# The electron affinity and band gap of films with (001) faces

The table below lists the electron affinity and band gap of 8 films with (001) faces. All values were calculated with vdW-DF-cx using VASP. The crystal structures had been relaxed beforehand with PBE.

| crystal | crystal structure | film | electron affinity (eV) | band gap (eV) |
|---|---|---|---|---|
| AlPO4(001) | P2_1 | 9.0 Å | 4.152 | 3.8 |
| Cs2CdF4(001) | I4/mmm | 7.4 Å | 1.846 | 3.6 |
| SiO2(001) | P4_12_12 | 10.6 Å | 4.589 | 3.6 |
| YNbO4(001) | P2/c | 10.6 Å | 3.865 | 3.4 |
| HfO2(001) | rutile | 19.4 Å | 2.350 | 3.4 |
| CsGaS2(001) | C2/c | 5.5 Å | 2.378 | 2.6 |
| Si3Ge(001) | C2/m | 6.7 Å, H-capped | 3.587 | 1.6 |
| PtSiS(001) | P2_13 | 5.8 Å | 4.777 | 0.9 |

The values of the band gap are scattered without apparent order when they are set against the electron affinity.